## Calculated mean nearest-neighbour distance and density for crystals that contain lithium

The table lists mean nearest-neighbour distance and density for 8 crystals that contain lithium, calculated with PBEsol in GPAW 26.7.0. The mean atomic mass is fixed by the formula and is not a result of the runs.

| crystal | structure | mean nearest-neighbour distance (Å) | mean atomic mass (u) | density (g/cm³) |
|---|---|---|---|---|
| LiTe2O6 | Fd-3m | 2.098 | 39.8 | 4.325 |
| Li4Cl3F | Pm-3m | 2.453 | 19.1 | 2.152 |
| LiLaGeP2 | Pmmm | 2.605 | 56.1 | 4.929 |
| Li6ScPb | R-3m | 2.783 | 36.7 | 3.148 |
| Li4Ag2BiSb | P-4m2 | 2.854 | 71.8 | 6.509 |
| CaLiPb | P-6m2 | 2.990 | 84.7 | 5.602 |
| Ca4Li2ZnCd | R-3m | 3.229 | 44.0 | 2.719 |
| CaLi2 | I4_1/amd | 3.244 | 18.0 | 1.093 |

Of all entries, CaLi2 has the largest mean nearest-neighbour distance, 3.244 Å, and LiTe2O6 the smallest mean nearest-neighbour distance, 2.098 Å. Density and mean nearest-neighbour distance are not clearly related here.